# Table of band gap, mean nearest-neighbour distance, surface energy and electron affinity for films with (010) faces

Below are the band gap, mean nearest-neighbour distance, surface energy and electron affinity of 10 films with (010) faces. All values were calculated with PBEsol using VASP 6.6.1.

| crystal | crystal structure | film | band gap (eV) | mean nearest-neighbour distance (Å) | surface energy (J/m²) | electron affinity (eV) |
|---|---|---|---|---|---|---|
| CsGaSe3(010) | P2_1/c | 12.8 Å | 1.85 | 2.63 | 0.1 | 2.5 |
| Cu2SiSeS2(010) | Imm2 | 5.5 Å | 0.66 | 2.17 | 0.4 | 4.2 |
| In2SbAs(010) | Cm | 6.7 Å | 0.22 | 2.68 | 0.5 | 4.5 |
| Rb4PdPtC4(010) | C2/m | 10.7 Å | 1.05 | 2.08 | 0.3 | 1.2 |
| Al3As2P(010) | Cc | 6.0 Å | 0.18 | 2.38 | 0.9 | 5.2 |
| ZnCdO2(010) | Pmc2_1 | 18.0 Å | 0.28 | 2.01 | 0.9 | 5.3 |
| Mg2SnO4(010) | Pbam | 14.7 Å | 3.00 | 1.99 | 1.1 | 3.7 |
| Zn2CdO3(010) | Imm2 | 10.0 Å | 0.79 | 1.96 | 1.0 | 5.4 |
| ZrO2(010) | Pnma | 4.0 Å | 4.70 | 1.96 | 0.6 | 2.7 |
| Na2LiN3O6(010) | Imm2 | 5.1 Å | 2.34 | 1.53 | 0.2 | 2.7 |

As a rough rule here, the larger the electron affinity, the higher the surface energy. The trend does not hold for Al3As2P(010) compared with Mg2SnO4(010). With 5.2 eV against 3.7 eV, Al3As2P(010) has the larger electron affinity, but its surface energy of 0.9 J/m² is lower than that of Mg2SnO4(010), which is 1.1 J/m². Of the crystals in the table, Zn2CdO3(010) has the largest electron affinity, at 5.4 eV, and Rb4PdPtC4(010) the smallest, at 1.2 eV.